**Computed change in volume per atom and gap between filled and empty levels for selenium-doped crystals**

For 10 selenium-doped crystals, the change in volume per atom and gap between filled and empty levels were calculated with HSE06 using the unnamed code, and the results are given in the table.

```
crystal    crystal structure                      defect  change in volume (%)  gap between filled and empty levels (eV)
ZnS                      R3m  Se-doped, cell of 30 atoms                 2.284                                      2.29
SiN2                    Pa-3  Se-doped, cell of 48 atoms                 2.565                                      3.25
Mg2C            antifluorite  Se-doped, cell of 48 atoms                 2.472                                      1.15
GaAgO2                Pna2_1  Se-doped, cell of 32 atoms                 3.870                                      1.17
Ga2O3                   C2/m  Se-doped, cell of 40 atoms                 3.911                                      0.00
GeO2                    Pbcn  Se-doped, cell of 24 atoms                 3.620                                      3.29
Cu2ZnSnS4                I-4  Se-doped, cell of 40 atoms                -0.157                                      1.55
SiO2                  P3_221  Se-doped, cell of 27 atoms                 6.443                                      5.51
CuPN2                  I-42d  Se-doped, cell of 40 atoms                 4.947                                      1.18
HfNb3O6                  R-3  Se-doped, cell of 40 atoms                 2.497                                      1.86
```

The largest gap between filled and empty levels in the table is found for Se-doped SiO2 (5.51 eV), and the smallest gap between filled and empty levels for Se-doped Ga2O3 (0.00 eV). The change in volume per atom and the gap between filled and empty levels do not appear to be related in any systematic way here.